Table of Debye temperature, elastic constant C11 and density of states near the Fermi level for crystals of two elements

Each of the 10 crystals of two elements in the table was calculated with PBEsol in GPAW, and the columns give the Debye temperature, elastic constant C11 and density of states near the Fermi level that came out.

| crystal | elastic Debye temperature (K) | C11 (GPa) | DOS within 0.2 eV of the Fermi level (states/eV per atom) |
|---|---|---|---|
| NaSn3 (Cu3Au type) | 163.28 | 56.3 | 0.43 |
| CaPd (CsCl type) | 232.13 | 79.3 | 0.39 |
| Mg3Sn (Cu3Au type) | 316.01 | 84.3 | 0.39 |
| InAg3 (Cu3Au type) | 209.73 | 123.6 | 0.29 |
| LiZn2 (P6/mmm) | 338.30 | 134.9 | 0.26 |
| TiZn3 (Cu3Au type) | 362.80 | 144.5 | 0.77 |
| TiNb (CsCl type) | 150.89 | 174.3 | 1.96 |
| NiCu3 (Cu3Au type) | 384.07 | 226.7 | 0.53 |
| ZnIr (CsCl type) | 329.80 | 295.6 | 0.91 |
| TiCo3 (Cu3Au type) | 570.72 | 342.4 | 1.33 |

The elastic constant C11 spans the range from 56.3 GPa for NaSn3 to 342.4 GPa for TiCo3. Most crystals with a higher density of states near the Fermi level also show a higher elastic constant C11, but this holds as a tendency rather than a rule. Compare NaSn3 with LiZn2. Although NaSn3 has a higher density of states near the Fermi level (0.43 states/eV per atom versus 0.26 states/eV per atom), its elastic constant C11 is lower (56.3 GPa versus 134.9 GPa).